### Computed density, elastic constant C11, Debye temperature and Young's modulus for a set of crystals that contain oxygen

For each of 9 crystals that contain oxygen, the density, elastic constant C11, Debye temperature and Young's modulus were calculated using SevenNet-l3i5+D3(BJ) as implemented in SevenNet, and the results are collected in the following table.

| crystal | structure | density (g/cm³) | C11 (GPa) | elastic Debye temperature (K) | Young's modulus (GPa) |
|---|---|---|---|---|---|
| AlNO4 | P3_221 | 2.79 | 101.1 | 551.25 | 94.36 |
| Zn2AlAgO4 | I-42m | 5.54 | 162.2 | 323.66 | 76.31 |
| Ba2ZrPbO6 | P4/mmm | 7.11 | 255.0 | 433.41 | 191.83 |
| Sc3Zn2AlO8 | R-3m | 4.40 | 265.3 | 600.20 | 188.18 |
| Sc2AlInO6 | P-6m2 | 4.61 | 269.6 | 550.49 | 173.24 |
| Mg2TiGeO6 | R3 | 4.36 | 325.0 | 674.90 | 217.29 |
| ZrO2 | P4_2/nmc | 5.94 | 338.5 | 478.10 | 165.65 |
| ScAlO3 | R3c | 4.05 | 372.3 | 765.15 | 253.51 |
| LuNbSi2O8 | I-4m2 | 5.72 | 402.1 | 603.73 | 243.89 |

In most cases, a crystal whose Young's modulus is higher also has a Debye temperature that is higher. Ba2ZrPbO6 and AlNO4 provide a counterexample. The Young's modulus of Ba2ZrPbO6 is higher (191.83 GPa against 94.36 GPa), but the Debye temperature of Ba2ZrPbO6 is lower (433.41 K against 551.25 K).